**Results for crystals of two elements: elastic constant C44, shear modulus and band gap**

This table contains elastic constant C44, shear modulus and band gap of 8 crystals of two elements. The values come from GFN1-xTB calculations run in tblite 0.8.0.

```
crystal	structure	C44 (GPa)	shear modulus (GPa)	band gap (eV)
SiC7	P-43m	341.43	282.57	4.64
Ge7Pb	I-42m	34.64	28.95	0.00
Ge3C	R3m	38.02	28.92	0.00
ZrS2	fluorite	19.30	29.05	0.00
WSe2	P6_3/mmc	17.50	40.05	1.35
BAs	wurtzite	108.72	132.46	2.00
Ge5C3	P3m1	6.77	23.71	0.00
Nb5S4	I4/m	43.64	31.58	0.00
```

The data show a tendency for elastic constant C44 to increase with shear modulus: entries with a higher shear modulus mostly have a higher elastic constant C44. The tendency does not hold for WSe2 compared with Ge3C. With shear modulus values of 40.05 GPa and 28.92 GPa, their elastic constants C44 are 17.50 GPa and 38.02 GPa, so the elastic constant C44 of WSe2 is lower. The elastic constant C44 ranges from 6.77 GPa for Ge5C3 to 341.43 GPa for SiC7.